The table below lists the band gap and mean nearest-neighbour distance of 12 films that contain mercury, calculated with PBEsol in the unnamed plane-wave code.

```
crystal	crystal structure	film	band gap (eV)	mean nearest-neighbour distance (Å)
HgTe(110)	zinc blende	14.0 Å	0.281	2.77
Mg2AgHg3(001)	–	14 Å, Ag at the surface	0.000	2.85
Ag2HgGeSe4(100)	I-42m	14.7 Å	0.528	2.45
ZnCdHg4Se6(010)	Cm	12.8 Å	0.506	2.54
CdHgS2(100)	Pna2_1	14.3 Å	0.785	2.48
AlAuHg(001)	–	9 Å, Hg at the surface	0.000	2.80
CdHg4S5(11-20)	R3m	4.1 Å	1.329	2.45
CdHg2Se2S(100)	Cmc2_1	12.8 Å	0.762	2.56
MgZnHgTe3(100)	Imm2	6.7 Å	1.284	2.69
ZnHgSeS(11-20)	R3m	16.3 Å	0.763	2.38
Mg2Hg3Pb(001)	–	14 Å, Pb at the surface	0.000	2.98
KHg2(100)	Imma	5.1 Å	0.000	3.15
```

A pair with nearly identical mean nearest-neighbour distance is CdHgS2(100) and CdHg4S5(11-20), at 2.48 Å and 2.45 Å. Their values of band gap, 0.785 eV and 1.329 eV, are quite different. Mean nearest-neighbour distance and band gap run roughly against each other: the crystals with a larger mean nearest-neighbour distance mostly have a smaller band gap.

A counterexample is given by MgZnHgTe3(100) and Ag2HgGeSe4(100). Although MgZnHgTe3(100) has the larger mean nearest-neighbour distance (2.69 Å against 2.45 Å), a larger band gap is obtained for it (1.284 eV against 0.528 eV). Averaged over the 4 crystals that contain sulfur, the band gap comes to 0.910 eV, while the other crystals give a mean of 0.325 eV.